The table collects PBEsol results from the unnamed code for the longitudinal speed of sound, Debye temperature, Poisson's ratio and band gap of 14 crystals that contain sodium. These calculations do not establish that every crystal listed can be synthesised. Some are known only as theoretical structures.

| crystal | structure | longitudinal speed of sound (km/s) | elastic Debye temperature (K) | Poisson's ratio | band gap (eV) |
|---|---|---|---|---|---|
| NaCoO2 | R-3m | 7.3 | 671.34 | 0.245 | 0.8 |
| Na2TaNbO6 | P4/mmm | 7.9 | 641.01 | 0.264 | 1.7 |
| NaTaO2 | P6_3/mmc | 5.9 | 526.69 | 0.220 | 1.4 |
| Na5LiC6 | Imm2 | 5.4 | 356.79 | 0.332 | 3.3 |
| NaZnP | P4/nmm | 4.9 | 352.88 | 0.254 | 0.9 |
| NaInS2 | R-3m | 4.8 | 332.14 | 0.248 | 1.8 |
| NaPt2 | cubic Laves | 4.3 | 310.68 | 0.269 | 0.0 |
| NaZnAs | P4/nmm | 4.0 | 278.33 | 0.264 | 0.4 |
| Na3P | ReO3 type | 4.7 | 245.89 | 0.297 | 0.3 |
| Ba3Na3Bi2P | P-6 | 3.2 | 198.33 | 0.225 | 0.5 |
| Na2SrCdSb2 | Pmc2_1 | 3.3 | 196.25 | 0.289 | 0.2 |
| NaLi3I4 | Pm-3m | 3.0 | 192.26 | 0.245 | 4.0 |
| NaAuO | Cmme | 2.8 | 123.50 | 0.433 | 1.6 |
| Na3CrI6 | P-31c | 2.2 | 108.94 | 0.347 | 1.5 |

The band gap and the longitudinal speed of sound show no clear relation in this table. With 4.0 eV, NaLi3I4 tops the table in band gap, and NaPt2 comes last with 0.0 eV.